Calculated surface energy relative to the bulk and H2, minimum direct gap and electron affinity for films that contain tin

Below are surface energy relative to the bulk and H2, minimum direct gap and electron affinity of 8 films that contain tin. All values come from r2SCAN calculations in GPAW 26.7.0.

```
crystal,crystal structure,film,surface energy against bulk and H2 (J/m²),minimum direct gap (eV),electron affinity (eV)
Si3Sn(110),C2/m,"3.9 Å, H-capped",0.28,3.724,2.690
Si2GeSn(11-20),P3m1,"8.2 Å, H-capped",0.20,2.108,3.253
Si4GeSn(11-20),P3m1,"6.1 Å, H-capped",0.15,1.682,3.246
GeSn(10-10),wurtzite,"3.7 Å, H-capped",0.35,1.592,3.380
Si5Sn(010),Imm2,"5.9 Å, H-capped",0.15,1.341,3.112
Si2Ge3Sn(100),I-4m2,"6.1 Å, H-capped",0.28,1.265,3.315
SiSn(010),Imm2,"7.4 Å, H-capped",0.22,1.199,3.635
Ge3Sn(10-10),P-3m1,"10.8 Å, H-capped",0.30,0.519,3.872
```

The minimum direct gap is largest for Si3Sn(110), at 3.724 eV, and smallest for Ge3Sn(10-10), at 0.519 eV. The electron affinity and the minimum direct gap largely run against each other: a larger electron affinity usually comes with a smaller minimum direct gap. The trend does not hold for Si2GeSn(11-20) and Si5Sn(010). With 3.253 eV against 3.112 eV, the electron affinity of Si2GeSn(11-20) is larger, while its minimum direct gap, 2.108 eV against 1.341 eV, is larger.